## Comparison of mean nearest-neighbour distance and surface energy across films with (001) faces

The table lists the mean nearest-neighbour distance and surface energy of 6 films with (001) faces, calculated with PBE in ABINIT.

```
crystal	crystal structure	film	mean nearest-neighbour distance (Å)	surface energy (J/m²)
AgBr(001)	rock salt	14.6 Å	2.884	0.11
ScN(001)	rock salt	11.3 Å	2.204	1.18
ScP(001)	rock salt	8.0 Å	2.613	0.76
GeO2(001)	rutile	7.3 Å	1.843	2.04
TlI(001)	rock salt	10.7 Å	3.478	0.07
BaS(001)	rock salt	19.3 Å	3.170	0.31
```

The mean nearest-neighbour distance ranges from 1.843 Å for GeO2(001) to 3.478 Å for TlI(001). Where the surface energy is higher, the mean nearest-neighbour distance is mostly smaller. The trend does not hold for BaS(001) against AgBr(001). Although BaS(001) has a higher surface energy, 0.31 J/m² compared with 0.11 J/m², its mean nearest-neighbour distance of 3.170 Å is larger than the 2.884 Å of AgBr(001).